### Table of electron affinity, ionisation energy and band gap for films that contain tin

Each row of the table is one of 14 films that contain tin. The columns give the electron affinity, ionisation energy and band gap. All entries were obtained with PBE in VASP.

| crystal | crystal structure | film | electron affinity (eV) | ionisation energy (eV) | band gap (eV) |
|---|---|---|---|---|---|
| SnO2(001) | Pbcn | 7.9 Å | 6.68 | 7.2 | 0.57 |
| SnS2(001) | Fd-3m | 10.6 Å | 5.11 | 6.0 | 0.89 |
| SnSe2(110) | I-42d | 17.8 Å | 5.01 | 6.1 | 1.11 |
| MgSnO3(11-20) | R-3 | 5.3 Å | 4.84 | 6.8 | 1.99 |
| CsKSnCl6(110) | F-43m | 7.4 Å | 4.41 | 7.2 | 2.77 |
| Sn2PbS3(10-10) | P-3m1 | 7.2 Å | 4.35 | 4.9 | 0.56 |
| Sn2SeS(100) | Pmn2_1 | 8.2 Å | 4.10 | 5.0 | 0.94 |
| Sr2TiSnO6(100) | P4/mbm | 8.5 Å | 3.98 | 6.1 | 2.09 |
| Zr2NiPtSn2(11-20) | R3m | 4.4 Å | 3.88 | 4.1 | 0.25 |
| SnPbTe2(110) | P4/mmm | 16.2 Å | 3.84 | 4.2 | 0.35 |
| HfNiSn(110) | half-Heusler | 4.3 Å | 3.81 | 4.1 | 0.28 |
| Si3Sn(100) | Fmm2 | 8.1 Å, H-capped | 3.56 | 4.7 | 1.19 |
| SnPb2S3(110) | I4/mmm | 8.9 Å | 3.51 | 4.3 | 0.74 |
| SiSn(100) | Pmma | 4.2 Å, H-capped | 3.23 | 5.0 | 1.74 |

- Where the electron affinity is larger, the ionisation energy is mostly higher too.
- Zr2NiPtSn2(11-20) does not fit this pattern when set beside SiSn(100). Its electron affinity is larger, 3.88 eV against 3.23 eV. Its ionisation energy is lower, 4.1 eV against 5.0 eV.
- The electron affinity ranges from 3.23 eV for SiSn(100) to 6.68 eV for SnO2(001).